Calculated density and volume per atom for crystals that contain carbon

For 14 crystals that contain carbon, density and volume per atom were calculated with SevenNet-l3i5 using SevenNet 0.13.0 and are tabulated below.

| crystal | density (g/cm³) | volume per atom (Å³) |
|---|---|---|
| Si7Ge2Sn2C (Cm) | 3.89 | 21.0 |
| HfSiSnC (P3m1) | 7.24 | 19.3 |
| NaC (I4_1/acd) | 1.60 | 18.2 |
| ThCN (C2/m) | 8.39 | 17.0 |
| Ti2GaC (P6_3/mmc) | 5.35 | 13.8 |
| Si5C3 (Pm) | 2.80 | 13.1 |
| Hf4CN3 (Cmmm) | 13.41 | 11.9 |
| HfTaAl3C4 (P-6m2) | 7.81 | 11.5 |
| ScTiC2 (R-3m) | 4.27 | 11.4 |
| Nb2CN (Pmmm) | 7.81 | 11.3 |
| Nb2WCN2 (Ima2) | 10.26 | 11.1 |
| NbWCN (Cm) | 11.48 | 10.9 |
| NbWCN (Pmn2_1) | 11.67 | 10.8 |
| TiTa2W2C5 (I4/mmm) | 12.93 | 10.8 |

Where the density is higher, the volume per atom is mostly smaller. ThCN is an exception: its density is higher than that of ScTiC2 (8.39 g/cm³ against 4.27 g/cm³), yet its volume per atom is larger (17.0 Å³ against 11.4 Å³). Averaged over the 3 crystals that contain silicon, the volume per atom is 17.8 Å³. Over the others it is 12.6 Å³.